The table lists maximum atomic spin moment and degree of spin polarisation near the Fermi level for 15 crystals that contain oxygen. All values were calculated with revPBE in SIESTA. Geometries were not relaxed here. They were taken from a relaxation with PBEsol. Not every crystal here is known to be makeable. Some are only hypothetical.

| crystal | structure | max. spin moment of an atom (μB) | degree of spin polarisation (%) |
|---|---|---|---|
| FeCoO2 | P4/mmm | 3.715 | 91 |
| Ba2TaFeO6 | P4/mmm | 3.520 | 52 |
| CaFeSO | P6_3mc | 3.356 | 96 |
| Ba2MnFeO6 | P4/mmm | 2.995 | 65 |
| SrFe2O3 | Cmmm | 2.869 | 55 |
| VAlO3 | R32 | 1.818 | 100 |
| VSbO4 | Cmmm | 1.682 | 82 |
| VO2 | P4_2/mnm | 1.045 | 99 |
| SrTi3O6 | R32 | 1.011 | 94 |
| La2MoN2O2 | P-6m2 | 0.981 | 40 |
| CoCuO4 | Cmmm | 0.969 | 22 |
| HfRuSn2O6 | P4/mmm | 0.852 | 1 |
| SrCaVO4 | I4mm | 0.772 | 84 |
| Lu2TiAlO6 | I4/m | 0.726 | 93 |
| TiNbO4 | I-4m2 | 0.439 | 68 |

There is no clear link between maximum atomic spin moment and degree of spin polarisation near the Fermi level here. The degree of spin polarisation near the Fermi level of VAlO3 is 100 %, the highest here. The degree of spin polarisation near the Fermi level of HfRuSn2O6 is 1 %, the lowest here. Split the table by whether the crystals contain vanadium. The 4 that do have a mean degree of spin polarisation near the Fermi level of 91 %. The others average 62 %.